## Calculated effective hole mass and effective electron mass of crystals of space group P2_1/m

Below are the effective hole mass and effective electron mass of 12 crystals of space group P2_1/m. These were computed, not measured. We used PBEsol as run in VASP 6.6.1. No calculation was needed for the mean atomic mass. The formula fixed it.

| crystal | mean atomic mass (u) | hole mass (mₑ) | electron mass (mₑ) |
|---|---|---|---|
| ZrTiO4 | 33.85 | 1.998 | 1.24 |
| GeSO3 | 30.54 | 1.528 | 0.77 |
| Cs2HfS3 | 90.08 | 0.849 | 0.71 |
| SrSn2O3 | 62.17 | 0.821 | 0.61 |
| LaAlO3 | 42.78 | 1.244 | 0.55 |
| LaHO2 | 42.98 | 2.914 | 0.53 |
| MgGe3O4 | 38.27 | 1.144 | 0.44 |
| HfSnO4 | 60.20 | 1.847 | 0.41 |
| Sc3GaN4 | 32.58 | 0.524 | 0.31 |
| AgBi2S3Br | 100.27 | 0.532 | 0.30 |
| Na5InS4 | 35.80 | 0.638 | 0.27 |
| CdPb3Te2Se2 | 143.39 | 0.163 | 0.15 |

We saw a tendency in the table. Where the effective hole mass was larger, the effective electron mass was mostly larger too. The tendency failed for HfSnO4 and Cs2HfS3. HfSnO4 had a larger effective hole mass (1.847 mₑ against 0.849 mₑ). But its effective electron mass of 0.41 mₑ was smaller than the 0.71 mₑ of Cs2HfS3. LaHO2 was another exception. Its effective hole mass was larger than that of GeSO3 (2.914 mₑ against 1.528 mₑ). Yet its effective electron mass was smaller than that of GeSO3 (0.53 mₑ against 0.77 mₑ). The mean effective electron mass was 0.65 mₑ for the 7 crystals that contain oxygen. It was 0.35 mₑ for all other crystals. The largest effective electron mass belonged to ZrTiO4. It came to 1.24 mₑ. The smallest belonged to CdPb3Te2Se2, at 0.15 mₑ.